## Table of band gap and effective hole mass for crystals that contain germanium

With r2SCAN+D3(BJ) in the unnamed code, we calculate the band gap and effective hole mass of 14 crystals that contain germanium and list them below.

```
crystal               band gap (eV)  hole mass (mₑ)
MgSi2GeO7 (C2)                 5.06           2.793
ZrGeO4 (I4_1/amd)              5.16           2.551
HfGeO4 (Cmmm)                  2.29           1.713
ZrGeO4 (Cmmm)                  2.01           1.701
Zn4SiGe3N8 (P1)                2.48           1.243
HfGe5N8 (I-4)                  2.00           1.128
ZrHf2GeO8 (R3m)                2.83           1.104
SiGeS4 (I4_1/a)                1.46           0.939
Si3GeS8 (I-42m)                1.61           0.919
GeBiTe3 (P-31m)                0.54           0.391
Ge3As2P (C2/m)                 0.67           0.316
MgGeAsP (I2_12_12_1)           1.57           0.262
BeCu2GeTeSe3 (P1)              0.41           0.230
Zn2GeSnAs4 (I-4)               0.57           0.092
```

Crystals with a larger effective hole mass mostly have a larger band gap as well. The tendency fails for ZrGeO4 (Cmmm) against ZrHf2GeO8: the effective hole mass of ZrGeO4 (Cmmm) is larger (1.701 mₑ versus 1.104 mₑ), and still its band gap is smaller (2.01 eV versus 2.83 eV). ZrGeO4 (I4_1/amd) has the largest band gap in the table, 5.16 eV, and BeCu2GeTeSe3 has the smallest band gap, 0.41 eV.